You'll find 9 crystals of space group Pm-3m that contain boron listed below together with their lattice parameter a and elastic constant C12, each calculated with PBEsol using VASP 6.6.1.

| crystal | a (Å) | C12 (GPa) |
|---|---|---|
| AlFe3B | 3.7761 | 90 |
| LuB6 | 4.0595 | 39 |
| ScRh3B | 4.0720 | 111 |
| Sc3InB | 4.6380 | 40 |
| YB6 | 4.0770 | 31 |
| NdB6 | 4.1057 | 14 |
| YRh3B | 4.1493 | 112 |
| Sc3BBi | 4.6308 | 29 |
| LaRh3B | 4.2237 | 116 |

LaRh3B has the highest elastic constant C12 in the table, at 116 GPa, and NdB6 the lowest, at 14 GPa. There is no obvious link between the lattice parameter a and the elastic constant C12 here.